**Calculated effective hole mass and band gap of crystals of space group Pm**

The table lists the effective hole mass and band gap of 8 crystals of space group Pm, calculated with LDA in GPAW. Prior relaxation of the structures used rev-vdW-DF2. Unlike the other columns, the mean atomic mass comes directly from the formula, not from the calculations. LDA tends to underestimate band gaps relative to experiment. Some of the crystals considered here are hypothetical, and calculations of this type cannot show whether they can be prepared.

| crystal | hole mass (mₑ) | mean atomic mass (u) | band gap (eV) |
|---|---|---|---|
| WSiP2O8 | 1.176 | 33 | 0.816 |
| Ge3SnO4 | 0.579 | 50 | 0.940 |
| Ge3SnS4 | 0.431 | 58 | 0.867 |
| Ge8TeSe5S2 | 0.404 | 73 | 0.577 |
| Ge3PbSe3S | 0.392 | 87 | 0.559 |
| W3MoSe3S5 | 0.819 | 87 | 0.864 |
| Mo4Te5SeS2 | 1.413 | 97 | 0.516 |
| Ge3PbTe3S | 0.697 | 105 | 0.344 |

Ge3SnO4 has the largest band gap in the table at 0.940 eV, while Ge3PbTe3S has the smallest at 0.344 eV. A higher mean atomic mass mostly goes with a smaller band gap. The trend does not hold for Ge3SnS4 and WSiP2O8. Although the mean atomic mass of Ge3SnS4 is higher (58 u versus 33 u), its band gap, 0.867 eV, is larger than that of WSiP2O8, 0.816 eV. Averaged over the 3 crystals that contain tellurium, the band gap is 0.479 eV. The remaining crystals average 0.809 eV.